The values in the table were not taken from experiment but calculated with PBE in VASP 6.6.1: they gave the Young's modulus, Debye temperature and Fermi velocity of 11 crystals that contain niobium.

```json
[
  {"crystal": "NbB2 (P6/mmm)", "Young's modulus (GPa)": 499, "elastic Debye temperature (K)": 859, "mean Fermi velocity (×10⁵ m/s)": 7.99},
  {"crystal": "NbVC2 (P4/mmm)", "Young's modulus (GPa)": 498, "elastic Debye temperature (K)": 832, "mean Fermi velocity (×10⁵ m/s)": 4.98},
  {"crystal": "NbVP2 (Imm2)", "Young's modulus (GPa)": 272, "elastic Debye temperature (K)": 583, "mean Fermi velocity (×10⁵ m/s)": 2.47},
  {"crystal": "NbMo3 (Cmmm)", "Young's modulus (GPa)": 268, "elastic Debye temperature (K)": 426, "mean Fermi velocity (×10⁵ m/s)": 6.75},
  {"crystal": "TaNbTeC (Imm2)", "Young's modulus (GPa)": 224, "elastic Debye temperature (K)": 381, "mean Fermi velocity (×10⁵ m/s)": 3.60},
  {"crystal": "NbW2Mo (Pm)", "Young's modulus (GPa)": 301, "elastic Debye temperature (K)": 375, "mean Fermi velocity (×10⁵ m/s)": 7.44},
  {"crystal": "NbW3 (Fm-3m)", "Young's modulus (GPa)": 311, "elastic Debye temperature (K)": 354, "mean Fermi velocity (×10⁵ m/s)": 7.59},
  {"crystal": "TiNbMo2 (C2/m)", "Young's modulus (GPa)": 152, "elastic Debye temperature (K)": 339, "mean Fermi velocity (×10⁵ m/s)": 4.48},
  {"crystal": "NbNi3 (Cu3Au type)", "Young's modulus (GPa)": 93, "elastic Debye temperature (K)": 279, "mean Fermi velocity (×10⁵ m/s)": 1.54},
  {"crystal": "TaNb (P4/mmm)", "Young's modulus (GPa)": 126, "elastic Debye temperature (K)": 244, "mean Fermi velocity (×10⁵ m/s)": 5.46},
  {"crystal": "NbGe2Sn (P-4m2)", "Young's modulus (GPa)": 16, "elastic Debye temperature (K)": 115, "mean Fermi velocity (×10⁵ m/s)": 3.51}
]
```

The highest Fermi velocity in the table belonged to NbB2, at 7.99 ×10⁵ m/s, while NbNi3 had the lowest Fermi velocity, at 1.54 ×10⁵ m/s. When the crystals were compared by Young's modulus and by Fermi velocity, a higher Young's modulus was mostly matched by a higher Fermi velocity. This did not hold for NbVP2 and TaNb. Although the Young's modulus was higher for NbVP2 (272 GPa) than for TaNb (126 GPa), the Fermi velocity of NbVP2 (2.47 ×10⁵ m/s) was lower than that of TaNb (5.46 ×10⁵ m/s). For NbVP2 and NbMo3, the Young's modulus hardly differed (272 GPa against 268 GPa), yet the Fermi velocity was 2.47 ×10⁵ m/s for the first and 6.75 ×10⁵ m/s for the second.